Crystals of space group Cm, bulk modulus and shear modulus

The table lists bulk modulus and shear modulus for 14 crystals of space group Cm, calculated with PET-OMat-S in UPET. Mean atomic mass is fixed by the formula and is not a calculated quantity.

\begin{tabular}{lrrr}
\hline
crystal & mean atomic mass (u) & bulk modulus (GPa) & shear modulus (GPa) \\
\hline
ZnBe2CdTe2Se2 & 76.12 & 51.7 & 28 \\
Hf2Ti2ZnAu & 119.18 & 114.4 & 52 \\
MgCd5Te5Se & 108.61 & 36.2 & 13 \\
Si7GeSnC3 & 35.33 & 106.9 & 58 \\
Ag2As2Te2SeS3 & 79.59 & 10.7 & 6 \\
CrNi10W & 68.56 & 207.4 & 78 \\
TaSi4C5 & 35.33 & 199.6 & 115 \\
TaCo3Cu2 & 80.81 & 169.7 & 63 \\
Si2SnC5 & 29.37 & 176.7 & 98 \\
Al6PN5 & 21.91 & 156.0 & 90 \\
Al2Ga4As5P & 61.54 & 64.4 & 40 \\
MnFeP2 & 43.18 & 160.4 & 101 \\
TaNb5W6 & 145.71 & 227.8 & 65 \\
Ti2MoSi5Ge & 44.97 & 141.3 & 90 \\
\hline
\end{tabular}

The table shows a tendency toward a higher bulk modulus in crystals with a higher shear modulus. MnFeP2 and TaNb5W6 depart from this. The shear modulus of MnFeP2 is higher (101 GPa against 65 GPa), but its bulk modulus is lower (160.4 GPa against 227.8 GPa). Mean shear modulus: 16 GPa for the 3 crystals that contain selenium, 77 GPa for the rest. Of the crystals listed, TaSi4C5 has the highest shear modulus and Ag2As2Te2SeS3 the lowest.